**Density of states near the Fermi level, distance to the site's neighbours and change in volume per atom of point defects in crystals that contain hafnium**

Here are 14 point defects in crystals that contain hafnium. The density of states near the Fermi level, distance to the site's neighbours and change in volume per atom in each row come from r2SCAN+D3(BJ) calculations run in VASP 6.6.1.

```
crystal        crystal structure                      defect  DOS within 0.4 eV of the Fermi level (states/eV per atom)  mean distance to neighbours (Å)  change in volume (%)
Hf3Te2                    I4/mmm  Se-doped, cell of 25 atoms                                                      0.490                            2.751                  −1.1
ZrHfTa2Se8                  P2/m                    6.25% As                                                      0.350                            2.602                  −0.1
HfTiSe4                    P-3m1                    6.25% Cl                                                      0.343                            2.632                  −1.0
HfTe2                  CdI2 type   I-doped, cell of 27 atoms                                                      0.267                            2.993                   0.4
ZrHfTe2S2                     Pm                      25% As                                                      0.254                            2.616                  −0.7
Zr2HfTe2Se2S2                 C2  Ta-doped, cell of 27 atoms                                                      0.249                            2.632                  −1.9
ZrHfTi2Se8                  P3m1                     12.5% P                                                      0.242                            2.473                  −2.3
ZrHf2TiSe8                 P-3m1                    12.5% Bi                                                      0.241                            3.148                   2.0
ZrHfTeSe3                   P3m1  Bi-doped, cell of 24 atoms                                                      0.219                            3.045                  −0.4
HfTiSe2S2                   P2/m  Sb-doped, cell of 24 atoms                                                      0.203                            2.639                   2.5
HfSiTe                    P4/nmm  Se-doped, cell of 24 atoms                                                      0.200                            2.749                  −1.5
Zr2Hf3Te5S5                 P3m1                      25% Sc                                                      0.193                            2.490                  −0.4
Hf2TeSe3                   P-3m1                    12.5% Nb                                                      0.192                            2.697                  −2.0
HfTeS                       P3m1   P-doped, cell of 27 atoms                                                      0.117                            2.506                  −0.5
```

Between the density of states near the Fermi level and the distance to the site's neighbours there is no clear pattern here. The density of states near the Fermi level ranges from 0.117 states/eV per atom for P-doped HfTeS up to 0.490 states/eV per atom for Se-doped Hf3Te2.